Below are change in volume per atom and distance to the site's neighbours for 18 point defects in crystals that contain tin. All values come from PBEsol calculations run in VASP 6.6.1.

| crystal | crystal structure | defect | change in volume (%) | mean distance to neighbours (Å) |
|---|---|---|---|---|
| SnPb3S4 | P4/mmm | 25% Bi | 7.265 | 3.05 |
| Si4Sn | C2/m | Bi-doped, cell of 30 atoms | 0.405 | 2.69 |
| Sn4Se3S5 | Cm | 12.5% Bi | 1.641 | 2.77 |
| Al2CdSnO6 | P-3m1 | In-doped, cell of 40 atoms | −2.614 | 2.16 |
| SrCaSn | Pnma | 25% Y | −4.182 | 3.61 |
| SnTe | rock salt | In-doped, cell of 32 atoms | 0.134 | 3.16 |
| NaSnSb | P6_3mc | Si-doped, cell of 24 atoms | −2.337 | 2.96 |
| Si5Sn3 | P3m1 | 20% P | −0.459 | 2.44 |
| Si3Ge5Sn2 | C2 | 10% C | −6.100 | 2.11 |
| GeSn | P3m1 | Bi-doped, cell of 24 atoms | 1.526 | 2.89 |
| WSnO5 | Pm | Ta-doped, cell of 28 atoms | 0.440 | 2.00 |
| Au5Sn | R32 | Ga-doped, cell of 24 atoms | −1.355 | 2.88 |
| CuAuSn2 | P3m1 | 16.7% Pb | 1.650 | 2.82 |
| Sn | P6_3/mmc | 3.12% Sb | 0.638 | 2.89 |
| Si5SnC6 | P3m1 | 5.56% N | −0.582 | 1.93 |
| SnC | zinc blende | 6.25% B | 0.831 | 2.20 |
| Si4Ge3Sn | Pmm2 | 25% P, +4.5% biaxial strain in the (010) plane | −0.917 | 2.48 |
| Cu2ZnSnSe4 | I-42m | S-doped, cell of 32 atoms | −0.993 | 2.34 |

The largest change in volume per atom belongs to SnPb3S4 with 25% Bi with 7.265 %, the smallest change in volume per atom to Si3Ge5Sn2 with 10% C with −6.100 %. Change in volume per atom and distance to the site's neighbours do not appear to be linked in any clear way here.